For 9 point defects in crystals that contain gallium, the table gives the maximum gap near the Fermi level and defect formation energy calculated with PBEsol in Quantum ESPRESSO 7.5.

```
crystal     crystal structure                                               defect  max. gap near the Fermi level (eV)  defect formation energy (eV)
AlGaO3                     Cm    Al-on-Ga antisite (6-fold site), cell of 30 atoms                                 3.3                        −2.938
AlGa3P4                  Pmm2    Al-on-Ga antisite (site 2 of 2), cell of 32 atoms                                 1.5                        −0.326
Al2Ga2AsP3                 Pm    Al-on-Ga antisite (site 4 of 4), cell of 32 atoms                                 1.2                        −0.281
Ga6As5P                  P3m1     P-on-As antisite (site 1 of 5), cell of 36 atoms                                 0.6                        −0.176
Al2GaIn3N6               P3m1    Ga-on-Al antisite (site 2 of 2), cell of 36 atoms                                 0.5                         1.575
Al3GaB2N6                  Cm    Ga-on-Al antisite (site 1 of 3), cell of 36 atoms                                 3.9                         1.757
GaAlP2                   P3m1                    Ga interstitial, cell of 37 atoms                                 1.3                         2.569
Ga5InN6                    R3            N vacancy (site 3 of 4), cell of 23 atoms                                 1.8                         3.022
AlGaInN3                 P3m1  N vacancy (next to 3 Al and 1 Ga), cell of 35 atoms                                 0.8                         4.629
```

With 4.629 eV, the N vacancy in AlGaInN3 has the highest defect formation energy listed, while the Al-on-Ga antisite in AlGaO3 has the lowest at −2.938 eV. For this set of crystals, maximum gap near the Fermi level and defect formation energy vary without any clear connection. A mean defect formation energy of 2.746 eV is found for the 4 crystals that contain nitrogen, against −0.230 eV for the others. All defects are taken as neutral, with energies referred to atoms exchanged with the pure elements.